## Calculated work function and density of states near the Fermi level of films that contain tungsten

The following data cover 10 films that contain tungsten. Their work function and density of states near the Fermi level were calculated with PBEsol, using SIESTA 5.4.2.

```
crystal         crystal structure                     film  work function (eV)  DOS within 0.2 eV of the Fermi level (states/eV per atom)
Ni4WMo(100)                  C2/m                   11.4 Å               4.918                                                      0.971
W2Ge3As(101)                    –  12 Å, As at the surface               4.708                                                      0.312
MnW(010)                     Cmmm                    8.6 Å               4.523                                                      0.986
WMoSi2Ge2(100)                  –   8 Å, Ge at the surface               4.415                                                      0.520
W2MoN3(11-20)               P-6m2                    7.1 Å               4.376                                                      0.566
W2SiC(11-20)                P-6m2                    7.4 Å               4.233                                                      0.478
VWSi3Ge(010)                 Amm2                    9.0 Å               4.223                                                      0.713
Al4CuW(110)                  Cmme                    9.0 Å               4.054                                                      0.497
CuW(100)                   P4/nmm                    7.9 Å               3.664                                                      0.845
NbW2Mo2(100)                    –  13 Å, Nb at the surface               3.281                                                      0.716
```

The values of density of states near the Fermi level span the interval between W2Ge3As(101), with 0.312 states/eV per atom, and MnW(010), with 0.986 states/eV per atom. No clear pattern links the density of states near the Fermi level to the work function in these data. Of the crystals listed, 3 contain germanium. Their mean density of states near the Fermi level is 0.515 states/eV per atom, compared with 0.723 states/eV per atom for the others.